## Single layers: calculated ionisation energy, minimum direct gap and electron affinity

Covered here: 9 single layers, each with its ionisation energy, minimum direct gap and electron affinity as calculated by optB86b-vdW in VASP 6.6.1.

```
crystal   ionisation energy (eV)  minimum direct gap (eV)  electron affinity (eV)
SnS2                        6.88                      1.8                    5.36
HfS2                        6.47                      2.0                    5.26
WMoS4                       5.98                      1.8                    4.20
SnS                         4.67                      1.4                    3.31
SnSe                        4.38                      0.9                    3.52
BP                          5.23                      0.9                    4.30
SnTe                        4.19                      0.7                    3.53
WS2                         5.86                      1.9                    3.96
GeBi2Te4                    5.33                      1.2                    4.32
```

At 2.0 eV, the minimum direct gap of HfS2 is the largest listed. SnTe sits at the other end with 0.7 eV. Across the table, minimum direct gap mostly increases along with ionisation energy, so a higher ionisation energy tends to mean a larger minimum direct gap. For SnS2 (ionisation energy 6.88 eV, minimum direct gap 1.8 eV) and WS2 (ionisation energy 5.86 eV, minimum direct gap 1.9 eV), the tendency fails: the higher ionisation energy belongs to SnS2, yet its minimum direct gap is smaller. Crystals that contain sulfur, 5 in all, reach a mean minimum direct gap of 1.8 eV. The remaining ones come to 0.9 eV.